Each row gives the calculated work function and density of states near the Fermi level of one of 10 films with (100) faces (PBE, GPAW 26.7.0).

| crystal | crystal structure | film | work function (eV) | DOS within 0.2 eV of the Fermi level (states/eV per atom) |
|---|---|---|---|---|
| Au5Pt(100) | C2/m | 7.1 Å | 4.9 | 0.4 |
| WMoSi4(100) | C2/m | 11.8 Å | 4.5 | 0.4 |
| NbMnSi2Ge2(100) | – | 8 Å, Si at the surface | 4.5 | 0.7 |
| TaVN(100) | P4/nmm | 4.6 Å | 3.9 | 0.8 |
| SiGe2Pb(100) | Pmn2_1 | 4.2 Å | 4.5 | 0.6 |
| BaNi2As2(100) | I4/mmm | 4.2 Å | 4.4 | 0.6 |
| Rh4Ru3(100) | C2/m | 8.9 Å | 4.7 | 1.4 |
| Ti2SiC(100) | Pmn2_1 | 6.0 Å | 3.9 | 0.4 |
| VWMoSi6(100) | Fmm2 | 6.8 Å | 4.2 | 0.9 |
| AlNiCu(100) | Imm2 | 6.8 Å | 4.3 | 0.6 |

The work function does not follow the density of states near the Fermi level in any clear way here.